Calculations with LDA in VASP 6.6.1 provide the bulk modulus, elastic constant C13 and density of states near the Fermi level of the 10 crystals that contain tantalum shown in the table below.

```
crystal             bulk modulus (GPa)  C13 (GPa)  DOS within 0.2 eV of the Fermi level (states/eV per atom)
K2TaNbSe6 (P4/mmm)                75.9      39.46                                                       0.44
Ba2TaFeO6 (P4/mmm)               147.9      98.27                                                       0.26
TaNbC2 (P4/mmm)                  361.9     115.31                                                       0.33
TaAl2Ni (I-4m2)                  171.5     131.83                                                       0.75
TaP (P-62m)                      176.9     136.51                                                       0.35
TaSi2C3 (I-4m2)                  217.9     164.84                                                       0.35
TaMoC2 (P-6m2)                   351.6     176.39                                                       0.49
TiTaCo6 (P4/mmm)                 276.0     214.83                                                       1.10
Ta2WN3 (R32)                     394.9     224.54                                                       0.34
TaC (P-62m)                      289.3     234.35                                                       0.63
```

As a rule, though with some exceptions, the crystals with a higher bulk modulus are also those with a higher elastic constant C13. TaNbC2 departs from this tendency. Its bulk modulus is higher than that of TaSi2C3 (361.9 GPa against 217.9 GPa), yet its elastic constant C13 is lower (115.31 GPa against 164.84 GPa). The elastic constant C13 is highest for TaC, at 234.35 GPa, and lowest for K2TaNbSe6, at 39.46 GPa.